## Point defects in crystals that contain sulfur compared by change in volume per atom, maximum gap near the Fermi level and distance to the site's neighbours

For 10 point defects in crystals that contain sulfur we calculated the change in volume per atom, maximum gap near the Fermi level and distance to the site's neighbours with PBE+D3(BJ), using GPAW. The results are collected in the table below.

\begin{tabular}{lrrrrr}
\hline
crystal & crystal structure & defect & change in volume (\%) & max. gap near the Fermi level (eV) & mean distance to neighbours (Å) \\
\hline
WSeS & P-6m2 & 8.33\% Cl & -0.7 & 0.28 & 2.508 \\
MoS2 & P6\_3/mmc & 6.25\% P & -1.1 & 0.43 & 2.412 \\
Mo3SeS5 & Cm & 20\% Cl & 1.5 & 0.45 & 2.538 \\
WMoS4 & P-6m2 & In-doped, cell of 24 atoms & 3.5 & 0.46 & 2.540 \\
W2Se3S & Pmn2\_1 & 16.7\% Sb & 2.4 & 0.48 & 2.822 \\
Be3CS & P3m1 & 25\% Cl, −1.2\% biaxial strain in the (0001) plane & 12.2 & 0.52 & 2.172 \\
Mo2Se3S & P3m1 & Cl-doped, cell of 24 atoms & 0.2 & 0.52 & 2.505 \\
GaInS2 & P-6m2 & Sn-doped, cell of 32 atoms & 1.3 & 0.69 & 2.570 \\
WS2 & R3m & 8.33\% V & -1.1 & 0.82 & 2.356 \\
BiSBr & Pnma & 25\% Pb & 0.1 & 1.66 & 2.880 \\
\hline
\end{tabular}

The maximum gap near the Fermi level and the distance to the site's neighbours of these crystals do not follow each other in any clear way. The maximum gap near the Fermi level spans a range from 0.28 eV for WSeS with 8.33% Cl up to 1.66 eV for BiSBr with 25% Pb.